Results for films with (010) faces that contain oxygen: ionisation energy, minimum direct gap and electron affinity

This table collects calculated values of ionisation energy, minimum direct gap and electron affinity for 11 films with (010) faces that contain oxygen. The calculations used LDA as implemented in CP2K. A separate relaxation with PBE supplied the crystal structures.

```
crystal,crystal structure,film,ionisation energy (eV),minimum direct gap (eV),electron affinity (eV)
MgSn2O3(010),P2_1/m,6.0 Å,4.91,1.6,3.471
TiSiO4(010),Cmmm,9.5 Å,7.83,0.4,7.387
ZrTiPb2O6(010),Amm2,12.0 Å,5.67,2.4,3.340
AlIn2Cu3O6(010),C2/m,4.8 Å,4.71,0.4,4.495
MgCd3O4(010),Cm,8.9 Å,6.12,0.9,5.275
MgZnO2(010),C2/m,7.6 Å,5.11,0.7,4.503
SnSiO4(010),Cmmm,13.0 Å,7.80,1.3,6.554
ZrO2(010),P2_1/c,5.2 Å,4.23,2.3,1.938
LaInCu2O4(010),C2/m,3.6 Å,5.44,1.6,3.835
ScHO2(010),Pnma,4.9 Å,5.59,3.4,2.234
Ge2N2O(010),Cmc2_1,11.7 Å,6.88,1.7,5.161
```

Of all crystals in the table, TiSiO4(010) has the highest ionisation energy, at 7.83 eV. The lowest ionisation energy belongs to ZrO2(010), at 4.23 eV. On the whole, the crystals with the higher ionisation energy are also those with the larger electron affinity. The tendency does not hold for ScHO2(010) and AlIn2Cu3O6(010). Although the ionisation energy is higher for ScHO2(010), at 5.59 eV compared with 4.71 eV, its electron affinity of 2.234 eV is smaller than the 4.495 eV of AlIn2Cu3O6(010).